### Computed mean nearest-neighbour distance and maximum zone-centre phonon frequency without LO shift of selected crystals that contain cerium

We calculated the mean nearest-neighbour distance and maximum zone-centre phonon frequency without LO shift of 14 crystals that contain cerium with PBEsol, using the unnamed plane-wave code. The results are collected in the table. The mean atomic mass in the table is not a result of the calculations. It follows directly from the formula.

| crystal | structure | mean nearest-neighbour distance (Å) | max. phonon at Γ, no LO shift (cm⁻¹) | mean atomic mass (u) |
|---|---|---|---|---|
| CeTeO | half-Heusler | 2.871 | 186.1 | 95 |
| Ce2ZrSe6 | P-3m1 | 2.813 | 204.6 | 94 |
| CeSeO | half-Heusler | 2.697 | 228.2 | 78 |
| CeAl4 | I4/mmm | 2.689 | 404.2 | 50 |
| Ce2AsN | R-3m | 2.631 | 281.3 | 92 |
| CeSO | half-Heusler | 2.606 | 324.4 | 63 |
| Ce2YO3 | P-3m1 | 2.391 | 407.6 | 70 |
| CeO2 | fluorite | 2.337 | 434.2 | 57 |
| BaCe2SnO6 | R3 | 2.262 | 665.2 | 63 |
| Ce3ZrO8 | C2/m | 2.253 | 576.3 | 53 |
| CeO2 | rutile | 2.246 | 637.7 | 57 |
| CeYCo6B4 | P6/mmm | 2.201 | 665.4 | 52 |
| Ce3TiO8 | C2/m | 2.180 | 572.3 | 50 |
| CeB6 | Pm-3m | 1.820 | 1335.5 | 29 |

There is a tendency for the maximum zone-centre phonon frequency without LO shift to be lower when the mean nearest-neighbour distance is larger. Compare BaCe2SnO6 with Ce3TiO8. The mean nearest-neighbour distance of BaCe2SnO6 is larger (2.262 Å against 2.180 Å), while its maximum zone-centre phonon frequency without LO shift is higher (665.2 cm⁻¹ against 572.3 cm⁻¹), contrary to the tendency.